Results for crystals of space group P3m1: Debye temperature, elastic constant C11 and elastic constant C12

Below are the Debye temperature, elastic constant C11 and elastic constant C12 of 17 crystals of space group P3m1. All values were calculated with EAM in LAMMPS 22 Jul 2025.

```
crystal      elastic Debye temperature (K)  C11 (GPa)  C12 (GPa)
Co3PdPt2                            306.82     320.24     171.30
AlCuPt2                             252.93     264.85     162.40
Fe2Co7Pt                            332.51     229.66     159.40
CoNiPt                              293.86     288.21     155.90
Co10NiCu                            410.63     264.47     151.06
Fe2CoNi                             333.15     204.56     150.25
Fe2Co5Cu3                           365.46     227.00     143.29
Co5Ni2Cu                            412.98     268.00     143.23
CoNi4Cu2Pt                          341.50     256.09     138.06
CoCu3Pt2                            259.45     248.82     135.45
Co5Ni4Ag                            369.55     242.80     132.87
Cu3AgPt2                            252.45     241.24     129.15
Co2CuAg                             298.55     193.01     119.60
Co3NiCu8Ag4                         266.88     164.37     111.72
CoNi3Cu8Ag4                         257.59     153.27     106.80
AlCoAg                              345.49     207.43     102.78
Al2Cu3Ag                            292.20     163.57      88.17
```

The values showed no evident connection between Debye temperature and elastic constant C11. The mean Debye temperature was 328.17 K for the 14 crystals that contain cobalt, against 265.86 K for the rest.

A close match in Debye temperature between CoNiPt and Co2CuAg, 293.86 K and 298.55 K, did not carry over to the elastic constant C11, which was 288.21 GPa and 193.01 GPa. At the top of the range in Debye temperature stood Co5Ni2Cu with 412.98 K, and at the bottom Cu3AgPt2 with 252.45 K.